The table below lists the maximum gap near the Fermi level and outward shift of the neighbours of 11 tellurium vacancies, calculated with PBEsol in Quantum ESPRESSO 7.5.

| crystal | crystal structure | defect | max. gap near the Fermi level (eV) | mean outward shift of neighbours (Å) |
|---|---|---|---|---|
| Zn5Te4Se | Cm | Te vacancy (site 2 of 4), cell of 29 atoms | 1.2 | -0.4 |
| Zn6Te5Se | P31m | Te vacancy (site 1 of 2), cell of 35 atoms | 1.0 | -0.4 |
| CdHg2Te3 | P3m1 | Te vacancy (next to 1 Cd and 3 Hg), cell of 23 atoms | 0.3 | -0.7 |
| YInTeSe | R3m | Te vacancy, cell of 27 atoms | 0.7 | -0.5 |
| CdHg3Te4 | P-43m | Te vacancy, cell of 31 atoms | 0.3 | -0.5 |
| MgPbTeSe | R3m | Te vacancy, cell of 27 atoms | 0.4 | -0.1 |
| Mg2Cd2Te3S | Pmm2 | Te vacancy (site 2 of 2), cell of 31 atoms | 1.5 | -0.3 |
| Zn2HgTe2Se | I-4m2 | Te vacancy, cell of 29 atoms | 0.6 | -0.2 |
| Mg3Zn5Te8 | Pmm2 | Te vacancy (site 5 of 5), cell of 31 atoms | 1.1 | -0.2 |
| ZrHfTe2Se2 | P2/m | Te vacancy, cell of 23 atoms | 0.2 | 0.3 |
| Zn2TeS | P3m1 | Te vacancy (site 3 of 3), cell of 35 atoms | 0.3 | -0.4 |

The maximum gap near the Fermi level does not follow the outward shift of the neighbours in any clear way in this set. At the top of the range in maximum gap near the Fermi level sits the Te vacancy in Mg2Cd2Te3S with 1.5 eV, and at the bottom the Te vacancy in ZrHfTe2Se2 with 0.2 eV.